**Computed band gap, density and lattice parameter a across crystals of space group P2 that contain oxygen**

Using VASP with r2SCAN, we calculated the band gap, density and lattice parameter a of 10 crystals of space group P2 that contain oxygen. The results are tabulated here.

```
crystal     band gap (eV)  density (g/cm³)  a (Å)
TiSiGeO6             4.74            2.713  5.276
ZrSiGeO6             5.16            2.918  5.313
NbSiGeO6             0.00            3.122  4.814
HfSiGeO6             5.07            3.864  5.313
YScNb2O8             4.03            5.149  5.006
HfSi2GeO8            4.47            5.888  5.178
ZrHfSiGeO8           4.74            6.850  4.795
LuScTaNbO8           4.21            7.116  4.925
HfGe2SnO8            3.07            7.454  4.561
ZnCdW2O8             3.34            7.846  4.855
```

A mean lattice parameter a of 5.115 Å is found for the 6 crystals that contain silicon. The remaining crystals average 4.837 Å. Where the band gap is larger, the lattice parameter a is usually larger too. Compared with YScNb2O8, ZrHfSiGeO8 has a larger band gap (4.74 eV versus 4.03 eV) and yet a smaller lattice parameter a (4.795 Å versus 5.006 Å).

As with any such calculation, the results leave open whether all of these crystals can be made. Several exist only on paper.